This table covers 9 films with (110) faces. For each it gives mean nearest-neighbour distance and surface energy, as calculated with PET-OMat-S+D3(BJ) using UPET.

| crystal | crystal structure | film | mean nearest-neighbour distance (Å) | surface energy (J/m²) |
|---|---|---|---|---|
| InAs(110) | zinc blende | 12.9 Å | 2.639 | 0.66 |
| Mg2CdO3(110) | I4/mmm | 4.4 Å | 2.122 | 0.92 |
| Si2N2O(110) | Cmc2_1 | 14.2 Å | 1.662 | 2.12 |
| CuCl(110) | zinc blende | 7.5 Å | 2.224 | 0.23 |
| MgSiN2(110) | I-42d | 6.5 Å | 1.782 | 2.51 |
| InSb(110) | zinc blende | 4.7 Å | 2.823 | 0.47 |
| TiO2(110) | C2/m | 10.7 Å | 1.832 | 0.87 |
| Sc2Si2O7(110) | C2/m | 10.1 Å | 1.716 | 1.10 |
| GaAs(110) | zinc blende | 22.4 Å | 2.456 | 0.80 |

The mean nearest-neighbour distance ranges from 1.662 Å for Si2N2O(110) to 2.823 Å for InSb(110). The surface energy and the mean nearest-neighbour distance tend to run opposite. A higher surface energy usually comes with a smaller mean nearest-neighbour distance. InAs(110) and CuCl(110) go against this. The surface energy of InAs(110) is higher, 0.66 J/m² against 0.23 J/m². Yet its mean nearest-neighbour distance is larger, 2.639 Å against 2.224 Å.